Band gaps, calculated for crystals that contain barium

Using r2SCAN in VASP 6.6.1, the band gaps were calculated for 9 crystals that contain barium, and the results are tabulated below. The geometries used were relaxed with PBEsol in advance. Mean atomic masses are taken from the formulae, not from the calculations.

```
crystal,band gap (eV),mean atomic mass (u)
Ba3P2O8 (R-3m),5.947,46.30
BaSrTiSnO6 (F-43m),3.517,48.75
BaTi2PbO6 (Fm-3m),2.224,53.63
Ba2NbInO6 (P4/mmm),0.335,57.84
Ba2ZrHfO6 (Fm-3m),3.896,64.04
Ba3HfSn2O9 (P-3m1),3.294,64.79
BaSrGa2As2 (Pm),0.307,85.71
BaSrBi6 (P4/mmm),0.000,184.85
BaPb3 (R-3m),0.000,189.73
```

Splitting the table, the 6 crystals that contain oxygen give a mean band gap of 3.202 eV, and the rest give 0.102 eV. As a tendency, a larger band gap goes with a lower mean atomic mass. Compare Ba2ZrHfO6 with BaTi2PbO6: the band gap is 3.896 eV against 2.224 eV, so larger for Ba2ZrHfO6, while the mean atomic mass of Ba2ZrHfO6 is higher, 64.04 u against 53.63 u.

Such calculations cannot confirm that all of these crystals can be made. Some have so far existed only on paper.